### Change in volume per atom, maximum atomic spin moment and maximum gap near the Fermi level for a set of point defects in crystals that contain vanadium

For this exercise we took 11 point defects in crystals that contain vanadium and calculated their change in volume per atom, maximum atomic spin moment and maximum gap near the Fermi level with PBEsol, using the unnamed code. The results are in the table.

```json
[
  {"crystal": "Ba3V2O8", "crystal structure": "R-3m", "defect": "Zr-doped, cell of 26 atoms", "change in volume (%)": 2.984, "max. spin moment of an atom (μB)": 0.4, "max. gap near the Fermi level (eV)": 3.08},
  {"crystal": "YVO4", "crystal structure": "I4_1/a", "defect": "Ti-doped, cell of 24 atoms", "change in volume (%)": 0.849, "max. spin moment of an atom (μB)": 0.1, "max. gap near the Fermi level (eV)": 2.63},
  {"crystal": "CaV2O6", "crystal structure": "C2/m", "defect": "Ti-doped, cell of 27 atoms", "change in volume (%)": 1.322, "max. spin moment of an atom (μB)": 0.4, "max. gap near the Fermi level (eV)": 2.63},
  {"crystal": "BiVO4", "crystal structure": "I4_1/amd", "defect": "W-doped, cell of 36 atoms", "change in volume (%)": 2.031, "max. spin moment of an atom (μB)": 0.2, "max. gap near the Fermi level (eV)": 2.60},
  {"crystal": "LuVO4", "crystal structure": "I4_1/a", "defect": "Ti-doped, cell of 24 atoms", "change in volume (%)": 0.768, "max. spin moment of an atom (μB)": 0.1, "max. gap near the Fermi level (eV)": 2.43},
  {"crystal": "NaV3O8", "crystal structure": "P2_1/m", "defect": "16.7% Hf", "change in volume (%)": 4.484, "max. spin moment of an atom (μB)": 0.4, "max. gap near the Fermi level (eV)": 1.31},
  {"crystal": "MgVO3", "crystal structure": "Cmcm", "defect": "Bi-doped, cell of 40 atoms", "change in volume (%)": -0.946, "max. spin moment of an atom (μB)": 0.8, "max. gap near the Fermi level (eV)": 1.29},
  {"crystal": "VSeO4", "crystal structure": "P2_1/c", "defect": "6.25% Cl", "change in volume (%)": 0.506, "max. spin moment of an atom (μB)": 0.9, "max. gap near the Fermi level (eV)": 0.97},
  {"crystal": "V2O5", "crystal structure": "Pmmn", "defect": "Ru-doped, cell of 28 atoms", "change in volume (%)": -1.448, "max. spin moment of an atom (μB)": 0.4, "max. gap near the Fermi level (eV)": 0.82},
  {"crystal": "Ta3VO10", "crystal structure": "Pm", "defect": "5% N", "change in volume (%)": 0.374, "max. spin moment of an atom (μB)": 0.6, "max. gap near the Fermi level (eV)": 0.59},
  {"crystal": "ZrVF6", "crystal structure": "Fm-3m", "defect": "Mo-doped, cell of 32 atoms", "change in volume (%)": 1.578, "max. spin moment of an atom (μB)": 2.1, "max. gap near the Fermi level (eV)": 0.40}
]
```

The maximum atomic spin moment and the maximum gap near the Fermi level tended to move in opposite directions. Crystals whose maximum atomic spin moment was larger mostly had a maximum gap near the Fermi level that was smaller. Not all crystals followed this. Compared with Ti-doped LuVO4, Zr-doped Ba3V2O8 had a larger maximum atomic spin moment, 0.4 μB against 0.1 μB, and still a larger maximum gap near the Fermi level, 3.08 eV against 2.43 eV. Of all the crystals, Zr-doped Ba3V2O8 had the largest maximum gap near the Fermi level (3.08 eV), while Mo-doped ZrVF6 had the smallest (0.40 eV).